Lattice parameter a, maximum atomic spin moment and formation energy of crystals with the spinel structure

The table below gives the lattice parameter a, maximum atomic spin moment and formation energy of 8 crystals with the spinel structure. All values come from LDA calculations carried out in VASP.

| crystal | a (Å) | max. spin moment of an atom (μB) | formation energy (eV/atom) |
|---|---|---|---|
| MgMn2Se4 | 10.2993 | 2.103 | -0.4788 |
| ZnCr2Se4 | 10.3047 | 2.862 | -0.4363 |
| GeFe2O4 | 8.2895 | 3.513 | -1.4900 |
| CoRh2O4 | 8.3504 | 2.237 | -0.9983 |
| Mg2VO4 | 8.2410 | 0.920 | -2.9060 |
| ZnNi2O4 | 8.0690 | 0.655 | -1.3001 |
| MgMn2O4 | 8.0877 | 1.920 | -2.2212 |
| Cr2CuSe4 | 10.1111 | 2.653 | -0.3645 |

The table shows a general tendency for the lattice parameter a to rise as the maximum atomic spin moment rises. One exception concerns GeFe2O4 and MgMn2Se4: GeFe2O4 has the larger maximum atomic spin moment, 3.513 μB compared with 2.103 μB, but its lattice parameter a, 8.2895 Å, is smaller than the 10.2993 Å of MgMn2Se4. Among these crystals, GeFe2O4 has the largest maximum atomic spin moment, 3.513 μB, and ZnNi2O4 the smallest, 0.655 μB.